Calculations with HSE06@PBE in GPAW provided the band gaps of 13 crystals of two elements, which are presented in the following table. The calculations were performed on structures that had been relaxed with r2SCAN+D3(BJ) beforehand. The mean atomic mass given in the table is not a calculated quantity. It follows directly from the chemical formula.

```
crystal           band gap (eV)  mean atomic mass (u)
BiI3 (R-3)                3.041                 147.4
SnI4 (P-43m)              1.780                 125.3
PbO (P4/nmm)              1.954                 111.6
SeI2 (rutile)             1.619                 110.9
TeBr2 (rutile)            1.546                  95.8
Bi2O3 (Fd-3m)             3.888                  93.2
BeI2 (Ibam)               4.813                  87.6
SnO (Cmce)                2.148                  67.4
BeBr2 (Ibam)              6.516                  56.3
GaS (P-6m2)               2.356                  50.9
SnO2 (CdI2 type)          3.542                  50.2
HBr (I4mm)                5.413                  40.5
BeCl2 (Ibam)              7.858                  26.6
```

The band gap ranges from 1.546 eV for TeBr2 to 7.858 eV for BeCl2. The data suggest an inverse tendency: where the mean atomic mass is higher, the band gap is usually smaller. An exception is BiI3. Its mean atomic mass (147.4 u) is higher than that of TeBr2 (95.8 u), yet its band gap, 3.041 eV, is larger than the 1.546 eV of TeBr2. In the sequence BeCl2 7.858 eV, BeBr2 6.516 eV, BeI2 4.813 eV, only one element changes, descending one group of the periodic table, and each step lowers the band gap. Crystals that contain beryllium, 3 in number, show a mean band gap of 6.396 eV, while the others show 2.729 eV.